The numbers below are calculated, not measured. They give shear modulus and longitudinal speed of sound for 8 crystals that contain antimony, from PBEsol runs in VASP.

```
crystal     structure  shear modulus (GPa)  longitudinal speed of sound (km/s)
LiSbF6          Fm-3m                   16                                4.03
In3SbP2          P3m1                   26                                4.16
Al2GaInSb4      I-42m                   27                                4.18
GaInSbP          Pmm2                   30                                4.33
GaInSbP           R3m                   31                                4.38
Ga6Sb3AsP2         Pm                   36                                4.60
Al2InSbP2        Imm2                   34                                5.34
B6SbP5           P31m                  146                                9.61
```

The shear modulus ranges from 16 GPa for LiSbF6 to 146 GPa for B6SbP5. Longitudinal speed of sound and shear modulus tend to go together. Where the longitudinal speed of sound is higher, the shear modulus is usually higher too. Compare Al2InSbP2 with Ga6Sb3AsP2. Al2InSbP2 has a higher longitudinal speed of sound (5.34 km/s against 4.60 km/s). Its shear modulus, though, is lower: 34 GPa against 36 GPa. The mean shear modulus is 30 GPa for the 5 crystals that contain indium. For all others it is 66 GPa.